### Films with (100) faces that contain arsenic: ionisation energy and minimum direct gap

Here we have 7 films with (100) faces that contain arsenic. For each one, the ionisation energy and minimum direct gap were calculated with LDA in GPAW. All structures had already been relaxed with PBE. The values here were calculated on those structures.

```
crystal,crystal structure,film,ionisation energy (eV),minimum direct gap (eV)
InAuAsCl(100),Pmn2_1,8.1 Å,5.8,0.75
Al3Ga2As5(100),Imm2,8.1 Å,5.4,1.11
GaIn2AsP2(100),Imm2,8.3 Å,5.3,1.19
Ga3As2N(100),Imm2,5.7 Å,5.3,0.93
CuAgAs2S2(100),Pmn2_1,3.9 Å,5.2,0.27
Al3As2N(100),I-4m2,9.4 Å,4.9,0.41
Ga3BiAs2(100),I-4m2,8.5 Å,4.5,0.19
```

The minimum direct gap and the ionisation energy tend to move together. A larger minimum direct gap usually comes with a higher ionisation energy. There can be exceptions. Compare GaIn2AsP2(100) with InAuAsCl(100). The minimum direct gap is 1.19 eV for GaIn2AsP2(100) and 0.75 eV for InAuAsCl(100). The ionisation energy is 5.3 eV for GaIn2AsP2(100) and 5.8 eV for InAuAsCl(100). So here the trend breaks, since the ionisation energy of GaIn2AsP2(100) is lower. GaIn2AsP2(100) has the largest minimum direct gap here, 1.19 eV. Ga3BiAs2(100) has the smallest, 0.19 eV. 4 of the crystals contain gallium. Their average minimum direct gap comes to 0.85 eV. The other crystals average 0.48 eV.